This entry collects minimum direct gap and ionisation energy for 9 films with (11-20) faces. None of the values is measured: I calculated all of them in GPAW with HSE06@PBE. Before these calculations I relaxed the crystal structures with a different method, PBEsol.

```
crystal	crystal structure	film	minimum direct gap (eV)	ionisation energy (eV)
K2BrCl(11-20)	R-3m	4.5 Å	5.385	6.8
Al2O3(11-20)	R-3	7.2 Å	5.338	8.6
CdZnS2(11-20)	P3m1	7.9 Å	3.212	6.9
Al2GaP3(11-20)	P3m1	3.9 Å	3.032	6.4
Ag2BrCl(11-20)	R-3m	3.9 Å	2.953	7.0
GaAlSb2(11-20)	P3m1	4.3 Å	1.961	5.5
GaAlAs2(11-20)	R3m	12.0 Å	1.927	5.5
BaSrNF(11-20)	R3m	3.8 Å	1.317	2.7
GeSe(11-20)	R3m	7.8 Å	1.225	5.1
```

On the whole, the ionisation energy is higher where the minimum direct gap is larger. K2BrCl(11-20) has a larger minimum direct gap than Ag2BrCl(11-20) (5.385 eV against 2.953 eV), yet its ionisation energy is lower: 6.8 eV against 7.0 eV. The ionisation energy ranges from 2.7 eV for BaSrNF(11-20) to 8.6 eV for Al2O3(11-20).